**Calculated band gaps for crystals that contain tellurium**

For 12 crystals that contain tellurium, I calculated the band gaps with PBE0@PBE in GPAW 26.7.0, and the results are in the table below. For the geometries, I used structures relaxed with rev-vdW-DF2. The mean atomic mass in the table is not a calculated result. It follows directly from the formula.

\begin{tabular}{lrrr}
\hline
crystal & structure & band gap (eV) & mean atomic mass (u) \\
\hline
W4Te7Se & P3m1 & 1.66 & 142.29 \\
WMoTe4 & Pmma & 1.78 & 131.70 \\
BiTeCl & P6\_3mc & 2.36 & 124.01 \\
WMo3Te6Se2 & P-6m2 & 1.45 & 116.27 \\
WMoTe3S & Pmc2\_1 & 1.66 & 115.77 \\
Mo4Te7Se & P3m1 & 1.52 & 113.00 \\
Mo4Te7Se & Pm & 1.70 & 113.00 \\
W3MoTeSe7 & P3m1 & 1.85 & 110.66 \\
WMo3Te5S3 & Pm & 1.82 & 100.49 \\
W2TeS3 & P3m1 & 1.71 & 98.58 \\
Ge8Te2Se5S & Pm & 1.26 & 78.95 \\
Mo4Te2SeS5 & Cm & 1.82 & 73.19 \\
\hline
\end{tabular}

- Of all the crystals here, BiTeCl has the largest band gap (2.36 eV) and Ge8Te2Se5S the smallest (1.26 eV).
- The band gap and the mean atomic mass don't seem to be related in any clear way here.
- A mean band gap of 1.61 eV holds for the 7 crystals that contain selenium, compared with 1.87 eV for the others.
- W3MoTeSe7 and Mo4Te2SeS5 have nearly the same band gap (1.85 eV and 1.82 eV), but clearly different values of the mean atomic mass: 110.66 u against 73.19 u.